**Results for crystals of space group F222 that contain silicon: Debye temperature, Drude plasma energy and lattice parameter c**

The table lists the Debye temperature, Drude plasma energy and lattice parameter c of 10 crystals of space group F222 that contain silicon, calculated with PBEsol in the unnamed plane-wave code.

| crystal | elastic Debye temperature (K) | Drude plasma energy (eV) | c (Å) |
|---|---|---|---|
| HfTiSi4 | 560 | 5.388 | 8.68 |
| HfTiSi2Ge2 | 480 | 5.261 | 8.83 |
| ZrTiSi2Ge2 | 538 | 5.120 | 8.84 |
| TiNbSi4 | 698 | 4.206 | 8.57 |
| TiNbSi2Ge2 | 571 | 4.167 | 8.67 |
| TiVSi4 | 761 | 3.789 | 8.40 |
| TiVSi2Ge2 | 603 | 3.768 | 8.53 |
| TiWSi4 | 604 | 3.471 | 8.52 |
| WSiGe | 416 | 3.470 | 9.02 |
| MoSiGe | 499 | 2.233 | 8.83 |

A tendency was seen for the Debye temperature to be lower in crystals with a larger lattice parameter c. For ZrTiSi2Ge2 and HfTiSi2Ge2, the relation was reversed: ZrTiSi2Ge2 had the larger lattice parameter c (8.84 Å, compared with 8.83 Å), yet its Debye temperature (538 K) was higher than that of HfTiSi2Ge2 (480 K). With 9.02 Å, WSiGe showed the largest lattice parameter c of all entries. At the other end, the lattice parameter c of TiVSi4 was 8.40 Å.

These calculations did not establish whether every crystal listed can be synthesised. Some are known only as hypothetical structures.